The following table gives calculated values for 9 films with (11-20) faces: the electron affinity, band gap and ionisation energy, obtained with PBE in SIESTA 5.4.2. The structures used here come from an earlier relaxation with PBEsol.

| crystal | crystal structure | film | electron affinity (eV) | band gap (eV) | ionisation energy (eV) |
|---|---|---|---|---|---|
| InN(11-20) | wurtzite | 7.1 Å | 4.61 | 0.6 | 5.25 |
| InAlN2(11-20) | – | 8 Å, In at the surface | 4.04 | 1.1 | 5.15 |
| CuAgI2(11-20) | P3m1 | 10.8 Å | 3.24 | 1.8 | 5.02 |
| Al2SbP(11-20) | R3m | 8.2 Å | 4.09 | 0.9 | 4.98 |
| GaIn4Sb2P3(11-20) | R3m | 8.5 Å | 3.72 | 1.0 | 4.73 |
| Ge(11-20) | R-3 | 7.4 Å, H-capped | 3.41 | 1.1 | 4.55 |
| LuCuS2(11-20) | P3m1 | 5.7 Å | 3.24 | 1.2 | 4.49 |
| Na2Li2TeSe(11-20) | R3m | 9.4 Å | 1.84 | 2.4 | 4.26 |
| YScAlN3(11-20) | P3m1 | 6.4 Å | 1.75 | 1.4 | 3.14 |

As a tendency, a higher ionisation energy goes with a larger electron affinity. A few crystals may depart from it. An exception can be seen in CuAgI2(11-20) and GaIn4Sb2P3(11-20). With an ionisation energy of 5.02 eV against 4.73 eV, CuAgI2(11-20) has the higher ionisation energy, and still its electron affinity is smaller: 3.24 eV against 3.72 eV for GaIn4Sb2P3(11-20). Among the crystals, 3 contain indium. Their mean ionisation energy is 5.04 eV, while the other crystals have a mean of 4.41 eV. Of the crystals in the table, InN(11-20) has the highest ionisation energy (5.25 eV) and YScAlN3(11-20) has the lowest ionisation energy (3.14 eV).